**Table of lattice parameter c and density for crystals of space group P3m1 that contain iodine**

The table below gives calculated lattice parameter c and density for 9 crystals of space group P3m1 that contain iodine, obtained with PBE as implemented in SIESTA. The column giving mean atomic mass is obtained from each formula and is not an outcome of the calculations.

```
crystal	c (Å)	density (g/cm³)	mean atomic mass (u)
Mg2AsI	7.3258	3.7	62.6
LuCuIN	6.6582	7.7	94.9
NiPtAsI	6.3670	9.5	113.9
CoPtAsI	6.5639	9.7	114.0
PdPtPI	7.0426	9.4	114.8
CuPtAsI	6.5370	8.8	115.1
PdPtAsI	6.5984	9.6	125.8
CuAuI2	7.5260	6.6	128.6
PdPtBiI	5.7463	10.9	159.3
```

Of the crystals listed, PdPtBiI has the smallest lattice parameter c (5.7463 Å) and CuAuI2 the largest (7.5260 Å). There is a broad tendency for a higher density to go with a smaller lattice parameter c. The trend does not hold for CoPtAsI and NiPtAsI. Although CoPtAsI has the higher density of the two (9.7 g/cm³ versus 9.5 g/cm³), its lattice parameter c of 6.5639 Å is larger than that of NiPtAsI (6.3670 Å). The same holds for PdPtAsI compared with CuPtAsI: although the density of PdPtAsI (9.6 g/cm³) is higher than that of CuPtAsI (8.8 g/cm³), the lattice parameter c of PdPtAsI is larger, at 6.5984 Å against 6.5370 Å. Averaged over the 6 entries that contain platinum, the lattice parameter c is 6.4759 Å, compared with 7.1700 Å for the rest.

Calculations of this kind cannot tell whether every crystal listed here can be made. Some are known only as theoretical structures.